## Notes on crystals that contain copper: maximum zone-centre phonon frequency without LO shift, mean nearest-neighbour distance and minimum optical phonon frequency

Here are 15 crystals that contain copper. For each one we give the maximum zone-centre phonon frequency without LO shift, mean nearest-neighbour distance and minimum optical phonon frequency, calculated with SevenNet-l3i5 in SevenNet.

| crystal | structure | max. phonon at Γ, no LO shift (cm⁻¹) | mean nearest-neighbour distance (Å) | min. optical phonon at Γ (cm⁻¹) |
|---|---|---|---|---|
| NiCu2Bi | Heusler | 120 | 2.7161 | 64.7 |
| Sc2CuSiN4 | P-6m2 | 569 | 1.9327 | 92.9 |
| TiAlCoCu | Pmm2 | 370 | 2.4538 | 76.8 |
| InCu3O2 | R-3m | 589 | 1.9457 | 44.7 |
| BaNiCuAs2 | I-4m2 | 205 | 2.6168 | −39.6 |
| Li4CuAgSb2 | R3m | 330 | 2.7775 | 41.0 |
| AlCuF4 | Cmmm | 592 | 1.8790 | 28.5 |
| CuAu2Sn3 | R-3c | 167 | 2.7363 | 43.1 |
| BaCuSnS4 | I4mm | 286 | 2.6046 | −57.5 |
| ZnCd2CuO4 | P3m1 | 517 | 2.0484 | 33.2 |
| Al2Cd4CuIr | R3m | 307 | 2.6648 | −26.7 |
| CaZrCuO4 | I4mm | 638 | 2.0577 | −53.8 |
| LiCuO | Cmme | 705 | 1.8422 | −124.8 |
| Co3Cu5 | P-6m2 | 334 | 2.3011 | −85.8 |
| Cu3SeO2 | P-6m2 | 560 | 1.9223 | −76.2 |

In most cases a larger mean nearest-neighbour distance goes with a lower maximum zone-centre phonon frequency without LO shift. Take CaZrCuO4 and Cu3SeO2. The mean nearest-neighbour distance of CaZrCuO4 is larger, 2.0577 Å against 1.9223 Å. But its maximum zone-centre phonon frequency without LO shift is higher, 638 cm⁻¹ against 560 cm⁻¹. The same happens with Li4CuAgSb2 and BaNiCuAs2. Li4CuAgSb2 has a larger mean nearest-neighbour distance than BaNiCuAs2 (2.7775 Å vs. 2.6168 Å). But the maximum zone-centre phonon frequency without LO shift of Li4CuAgSb2 is higher: 330 cm⁻¹ vs. 205 cm⁻¹. Li4CuAgSb2 has the largest mean nearest-neighbour distance in the table, at 2.7775 Å. LiCuO has the smallest mean nearest-neighbour distance, at 1.8422 Å.

In the phonon table, watch for negative numbers. Each one stands for an imaginary frequency. If any appear, the structure is not stable in this form.